The table lists the formation energy and lattice parameter a of 8 crystals of space group I-4m2, all calculated with MS0 in VASP 6.6.1.

| crystal | formation energy (eV/atom) | a (Å) |
|---|---|---|
| TiSiO4 | -2.966 | 3.612 |
| TiGeO4 | -2.518 | 3.720 |
| TiVO4 | -2.919 | 3.765 |
| TiSnO4 | -2.517 | 3.876 |
| ZrTiO4 | -3.481 | 3.897 |
| Al2AgAsSe2 | -0.643 | 3.992 |
| In2AgAsSe2 | -0.355 | 4.286 |
| Sc2AgAsSe2 | -1.021 | 4.348 |

As the formation energy grows, the lattice parameter a tends to grow with it, though not in every case. An exception appears between TiGeO4 (formation energy -2.518 eV/atom, lattice parameter a 3.720 Å) and ZrTiO4 (formation energy -3.481 eV/atom, lattice parameter a 3.897 Å). The formation energy is higher for TiGeO4, but its lattice parameter a is smaller.

Crystals that contain selenium (3 in the table) reach a mean lattice parameter a of 4.209 Å, compared with 3.774 Å for the rest. Each step in TiSiO4 3.612 Å, TiGeO4 3.720 Å, TiSnO4 3.876 Å takes one element one period further down its group, and each step raises the lattice parameter a.